We calculated the outward shift of the neighbours and maximum shift of a host atom of 19 arsenic vacancies with PBEsol in Quantum ESPRESSO. The results are collected in the table.

\begin{tabular}{lrrrr}
\hline
crystal & crystal structure & defect & mean outward shift of neighbours (Å) & max. shift of a host atom (Å) \\
\hline
GaIn2As3 & I-4m2 & As vacancy (next to 4 In), cell of 29 atoms & -0.41 & 0.48 \\
Ga2AsN & P3m1 & As vacancy, cell of 35 atoms & -0.40 & 0.45 \\
GaIn3As2P2 & Amm2 & As vacancy (next to 4 In), cell of 31 atoms & -0.38 & 0.42 \\
In4AsP3 & Amm2 & As vacancy, cell of 31 atoms & -0.32 & 0.40 \\
In4Sb3As & P-43m & As vacancy, cell of 31 atoms & -0.31 & 0.31 \\
AlGaAsP & R3m & As vacancy, cell of 27 atoms & -0.30 & 0.37 \\
Al4In2As5N & P3m1 & As vacancy (site 2 of 5), cell of 35 atoms & -0.29 & 0.32 \\
Ga4In2SbAs5 & P3m1 & As vacancy (site 1 of 5), cell of 35 atoms & -0.29 & 0.57 \\
In3AsP2 & P3m1 & As vacancy, cell of 23 atoms & -0.19 & 0.34 \\
In4As3P & R3m & As vacancy (site 3 of 3), cell of 31 atoms & -0.19 & 0.32 \\
BaZnAsF & P4/nmm & As vacancy, cell of 31 atoms & -0.16 & 0.16 \\
Al2AsP & R3m & As vacancy, +4.5\% biaxial strain in the (0001) plane, cell of 27 atoms & -0.15 & 0.47 \\
CaAuAs & P6\_3/mmc & As vacancy, cell of 23 atoms & -0.15 & 0.15 \\
KZnAs & P6\_3/mmc & As vacancy, cell of 23 atoms & -0.07 & 0.07 \\
BaPd2As2 & P4/mmm & As vacancy, cell of 29 atoms & -0.07 & 0.22 \\
Cu2As & P4/nmm & As vacancy, cell of 23 atoms & -0.05 & 0.12 \\
CsSr2AsCl2 & P-6m2 & As vacancy, cell of 23 atoms & 0.07 & 0.16 \\
B5SbAs4 & R3m & As vacancy (site 2 of 4), cell of 29 atoms & 0.15 & 0.18 \\
Ba4As3 & I-43d & As vacancy, cell of 27 atoms & 0.20 & 0.24 \\
\hline
\end{tabular}

The outward shift of the neighbours ranges from -0.41 Å for the As vacancy in GaIn2As3 to 0.20 Å for the As vacancy in Ba4As3. In general, the outward shift of the neighbours is smaller where the maximum shift of a host atom is larger.

The tendency fails for the As vacancy in Al2AsP and the As vacancy in In4Sb3As. Although the As vacancy in Al2AsP has the larger maximum shift of a host atom, 0.47 Å against 0.31 Å, its outward shift of the neighbours of -0.15 Å is larger than the -0.31 Å of the As vacancy in In4Sb3As. The 5 crystals that contain gallium have a mean outward shift of the neighbours of -0.36 Å. For the others, the mean is -0.11 Å.